**Minimum direct gap and effective electron mass for a set of crystals of space group Cm that contain oxygen**

For 11 crystals of space group Cm that contain oxygen, we calculated the minimum direct gap and effective electron mass using PBEsol as implemented in GPAW 26.7.0, and the results are collected here. Before the calculations, the structures were relaxed using PBE. The mean atomic mass is not a calculated result but follows directly from the formula.

```
crystal	minimum direct gap (eV)	mean atomic mass (u)	electron mass (mₑ)
Sc2AlGaO6	2.733	28.26	0.53
Al3InO6	2.427	29.18	0.32
Sc3InO6	3.409	34.57	0.57
Y2SiGeO7	4.319	35.50	0.47
ScGa2InO6	1.749	39.52	0.29
YGa2InO6	1.859	43.92	0.25
LiZrTiBiO6	3.143	45.10	2.33
AlIn3O6	1.323	46.74	0.21
LuGa3O6	2.102	48.01	0.28
ZrHf3O8	4.832	62.89	3.28
Lu3GaO6	2.623	69.06	0.38
```

Crystals with a larger minimum direct gap tend to have a larger effective electron mass as well. The trend does not hold for Y2SiGeO7 and LiZrTiBiO6. Although Y2SiGeO7 has the larger minimum direct gap (4.319 eV versus 3.143 eV), its effective electron mass of 0.47 mₑ is smaller than the 2.33 mₑ of LiZrTiBiO6. In this set, the effective electron mass spans 0.21 mₑ (AlIn3O6) to 3.28 mₑ (ZrHf3O8).